Table of Poisson's ratio, Young's modulus, maximum zone-centre phonon frequency without LO shift and phonon-limited resistivity at 300 K: crystals that contain tungsten

I used the unnamed code with PBEsol to calculate the Poisson's ratio, Young's modulus, maximum zone-centre phonon frequency without LO shift and phonon-limited resistivity at 300 K of the 10 crystals that contain tungsten in this table.

| crystal | Poisson's ratio | Young's modulus (GPa) | max. phonon at Γ, no LO shift (cm⁻¹) | resistivity from phonons at 300 K (μΩ cm) |
|---|---|---|---|---|
| Ti3W5 (R32) | 0.40 | 134.77 | 319.28 | 138.42 |
| TaAl5CuW (P4/mmm) | 0.24 | 237.32 | 377.99 | 67.34 |
| Ta3Ru2W (P4/mmm) | 0.34 | 251.95 | 203.01 | 56.64 |
| TaNbRuW (F-43m) | 0.30 | 313.20 | 245.88 | 22.88 |
| AgIrWMo (Pmm2) | 0.30 | 331.69 | 238.69 | 27.66 |
| TaRuWC (P-6m2) | 0.31 | 352.49 | 693.19 | 34.70 |
| NbWC (Pmn2_1) | 0.27 | 411.11 | 704.51 | 17.91 |
| VWC (Pmn2_1) | 0.27 | 424.15 | 739.53 | 17.95 |
| W2SiC (P-6m2) | 0.25 | 446.43 | 622.28 | 18.23 |
| TaWMo2N4 (Pmm2) | 0.27 | 515.66 | 593.58 | 30.21 |

As a rule in this table, a higher phonon-limited resistivity at 300 K goes together with a lower Young's modulus. One pair that does not fit is TaWMo2N4 (phonon-limited resistivity at 300 K 30.21 μΩ cm, Young's modulus 515.66 GPa) and NbWC (phonon-limited resistivity at 300 K 17.91 μΩ cm, Young's modulus 411.11 GPa). The phonon-limited resistivity at 300 K of TaWMo2N4 is higher, and still its Young's modulus is higher. Likewise, TaRuWC does not follow the trend when set against TaNbRuW: with 34.70 μΩ cm its phonon-limited resistivity at 300 K is higher than the 22.88 μΩ cm of TaNbRuW, and still its Young's modulus is higher (352.49 GPa vs. 313.20 GPa). The 4 crystals that contain carbon have a mean phonon-limited resistivity at 300 K of 22.20 μΩ cm, the others one of 57.19 μΩ cm.